Calculated Fermi velocity and degree of spin polarisation near the Fermi level for crystals of two elements

For 9 crystals of two elements we calculated the Fermi velocity and degree of spin polarisation near the Fermi level with rSCAN in VASP, and the results are gathered in the table below. The mean atomic mass is included for reference and is fixed by the formula, not by any calculation.

<table>
<tr><th>crystal</th><th>mean atomic mass (u)</th><th>mean Fermi velocity (×10⁵ m/s)</th><th>degree of spin polarisation (%)</th></tr>
<tr><td>FePt3 (Cu3Au type)</td><td>160.3</td><td>4.081</td><td>24.6</td></tr>
<tr><td>VRh (CsCl type)</td><td>76.9</td><td>3.231</td><td>78.0</td></tr>
<tr><td>MnAu2 (I4/mmm)</td><td>149.6</td><td>8.673</td><td>13.4</td></tr>
<tr><td>NbV (CsCl type)</td><td>71.9</td><td>4.611</td><td>43.5</td></tr>
<tr><td>FeNi3 (Cu3Au type)</td><td>58.0</td><td>3.742</td><td>57.5</td></tr>
<tr><td>Al2Mo (antifluorite)</td><td>50.0</td><td>5.845</td><td>25.3</td></tr>
<tr><td>Fe3Sn (Fm-3m)</td><td>71.6</td><td>3.092</td><td>65.0</td></tr>
<tr><td>Ni3Pt (Cu3Au type)</td><td>92.8</td><td>2.904</td><td>75.7</td></tr>
<tr><td>FeCo (Cmmm)</td><td>57.4</td><td>5.393</td><td>49.1</td></tr>
</table>

On the whole, the degree of spin polarisation near the Fermi level runs against the Fermi velocity: where the Fermi velocity is higher, the degree of spin polarisation near the Fermi level tends to be lower. One exception to this is FeCo, which has a higher Fermi velocity than FePt3 (5.393 ×10⁵ m/s against 4.081 ×10⁵ m/s), yet its degree of spin polarisation near the Fermi level of 49.1 % is higher than the 24.6 % of FePt3. VRh shows the highest degree of spin polarisation near the Fermi level in this set, 78.0 %, and MnAu2 the lowest, 13.4 %.